The table lists the mean nearest-neighbour distance, Fermi velocity and density of states near the Fermi level of 6 crystals that contain magnesium, calculated with r2SCAN in VASP.

```json
[
  {"crystal": "MgZnNi2", "structure": "Heusler", "mean nearest-neighbour distance (Å)": 2.53, "mean Fermi velocity (×10⁵ m/s)": 4.5, "DOS within 0.2 eV of the Fermi level (states/eV per atom)": 0.569},
  {"crystal": "CaMg3", "structure": "Fm-3m", "mean nearest-neighbour distance (Å)": 3.23, "mean Fermi velocity (×10⁵ m/s)": 6.8, "DOS within 0.2 eV of the Fermi level (states/eV per atom)": 0.494},
  {"crystal": "Mg3Zn", "structure": "Cu3Au type", "mean nearest-neighbour distance (Å)": 3.03, "mean Fermi velocity (×10⁵ m/s)": 11.1, "DOS within 0.2 eV of the Fermi level (states/eV per atom)": 0.377},
  {"crystal": "LiMg2Zn", "structure": "Heusler", "mean nearest-neighbour distance (Å)": 2.84, "mean Fermi velocity (×10⁵ m/s)": 11.5, "DOS within 0.2 eV of the Fermi level (states/eV per atom)": 0.238},
  {"crystal": "MgAu2", "structure": "I4/mmm", "mean nearest-neighbour distance (Å)": 2.82, "mean Fermi velocity (×10⁵ m/s)": 11.5, "DOS within 0.2 eV of the Fermi level (states/eV per atom)": 0.297},
  {"crystal": "MgCd", "structure": "CsCl type", "mean nearest-neighbour distance (Å)": 3.00, "mean Fermi velocity (×10⁵ m/s)": 12.9, "DOS within 0.2 eV of the Fermi level (states/eV per atom)": 0.311}
]
```

The largest mean nearest-neighbour distance in the table belongs to CaMg3, at 3.23 Å. The smallest mean nearest-neighbour distance belongs to MgZnNi2, at 2.53 Å. The density of states near the Fermi level and the mean nearest-neighbour distance show no clear relation in this table.